**Calculated volume per atom, refractive index and formation energy of crystals of three elements**

For 6 crystals of three elements, I calculated the volume per atom, refractive index and formation energy with r2SCAN as implemented in the unnamed code. The results are collected in the following table.

| crystal | structure | volume per atom (Å³) | long-wavelength refractive index | formation energy (eV/atom) |
|---|---|---|---|---|
| K4Br3Cl | Im-3m | 30.340 | 1.63 | -2.06 |
| ScInN2 | Pmn2_1 | 14.987 | 2.52 | -0.97 |
| SrZn2O3 | Immm | 12.305 | 2.04 | -2.06 |
| ZrTiO4 | Pmma | 12.867 | 2.24 | -3.49 |
| MgGeP2 | I-42d | 22.055 | 2.90 | -0.40 |
| ZrZnN2 | P3m1 | 12.279 | 2.82 | -1.12 |

In this set, the formation energy is highest for MgGeP2 and lowest for ZrTiO4. Crystals with a higher formation energy tend to have a higher refractive index as well, although the trend is not without exceptions. This does not hold for K4Br3Cl and ZrTiO4. Although the formation energy of K4Br3Cl is higher (-2.06 eV/atom compared with -3.49 eV/atom), its refractive index of 1.63 is lower than the 2.24 of ZrTiO4.